For 6 crystals of space group P4/nmm that contain antimony, the table reports the minimum direct gaps. These are calculated values: FLEUR MaX-R8.1 was used with PBEsol throughout. The mean atomic mass depends only on the formula and is listed for reference, not as a calculated result.

\begin{tabular}{lrr}
\hline
crystal & minimum direct gap (eV) & mean atomic mass (u) \\
\hline
KMnSb & 0.66 & 72 \\
KMgSb & 1.33 & 62 \\
NaCdSb & 0.17 & 86 \\
CsMnSb & 0.60 & 103 \\
NaMgSb & 1.13 & 56 \\
RbMnSb & 0.68 & 87 \\
\hline
\end{tabular}

In most cases, a crystal whose minimum direct gap is larger has a mean atomic mass that is lower, although there are exceptions. KMgSb and NaMgSb go against this tendency. The minimum direct gap of KMgSb (1.33 eV) is larger than that of NaMgSb (1.13 eV), yet its mean atomic mass (62 u) is higher than the mean atomic mass of NaMgSb (56 u).